In the table that follows, 7 films with (010) faces that contain ruthenium are listed together with their mean nearest-neighbour distance and surface energy, as calculated with SevenNet-l3i5 in SevenNet.

```json
[
  {"crystal": "NiRuSiGe(010)", "crystal structure": "Pmn2_1", "film": "16.5 Å", "mean nearest-neighbour distance (Å)": 2.37, "surface energy (J/m²)": 1.667},
  {"crystal": "PtRu2(010)", "crystal structure": "Immm", "film": "9.6 Å", "mean nearest-neighbour distance (Å)": 2.67, "surface energy (J/m²)": 2.679},
  {"crystal": "NiPtRu2(010)", "crystal structure": "C2/m", "film": "6.7 Å", "mean nearest-neighbour distance (Å)": 2.50, "surface energy (J/m²)": 2.098},
  {"crystal": "Al6CoNi3Ru2(010)", "crystal structure": "Cmmm", "film": "18.7 Å", "mean nearest-neighbour distance (Å)": 2.49, "surface energy (J/m²)": 1.669},
  {"crystal": "AlRu3(010)", "crystal structure": "Immm", "film": "4.3 Å", "mean nearest-neighbour distance (Å)": 2.53, "surface energy (J/m²)": 2.067},
  {"crystal": "NiRuGe2(010)", "crystal structure": "Pmn2_1", "film": "11.3 Å", "mean nearest-neighbour distance (Å)": 2.41, "surface energy (J/m²)": 1.641},
  {"crystal": "RhRu3(010)", "crystal structure": "Pmmn", "film": "4.3 Å", "mean nearest-neighbour distance (Å)": 2.58, "surface energy (J/m²)": 2.115}
]
```

The mean nearest-neighbour distance tends to be larger where the surface energy is higher. An exception is provided by NiRuSiGe(010) and NiRuGe2(010). The surface energy is higher for NiRuSiGe(010), at 1.667 J/m² compared with 1.641 J/m², yet the mean nearest-neighbour distance of NiRuSiGe(010) is smaller, at 2.37 Å compared with 2.41 Å. At one end of the range lies PtRu2(010), with a mean nearest-neighbour distance of 2.67 Å, and at the other end lies NiRuSiGe(010), with a mean nearest-neighbour distance of 2.37 Å.